Calculated lattice parameter a and formation energy of crystals of space group P6_3/mmc that contain selenium

This table holds calculated lattice parameter a and formation energy for 6 crystals of space group P6_3/mmc that contain selenium. The method is SevenNet-l3i5, and the program is SevenNet 0.13.0. Unlike the other columns, mean atomic mass is taken from the formula rather than calculated.

| crystal | mean atomic mass (u) | a (Å) | formation energy (eV/atom) |
|---|---|---|---|
| NaLiSe2 | 46.97 | 4.587 | -0.834 |
| AlInSe3 | 75.74 | 4.235 | -0.551 |
| LaAlSe3 | 80.56 | 4.589 | -1.306 |
| GaCuSe2 | 72.80 | 3.853 | -0.218 |
| YAlSe3 | 70.56 | 4.325 | -1.246 |
| ScAlSe3 | 61.77 | 4.193 | -1.110 |

Lattice parameter a ranges from 3.853 Å for GaCuSe2 to 4.589 Å for LaAlSe3. By and large, the crystals with the larger lattice parameter a are those with the lower formation energy. Against this tendency, the lattice parameter a of NaLiSe2 exceeds that of YAlSe3 (4.587 Å against 4.325 Å), while its formation energy is higher: -0.834 eV/atom against -1.246 eV/atom.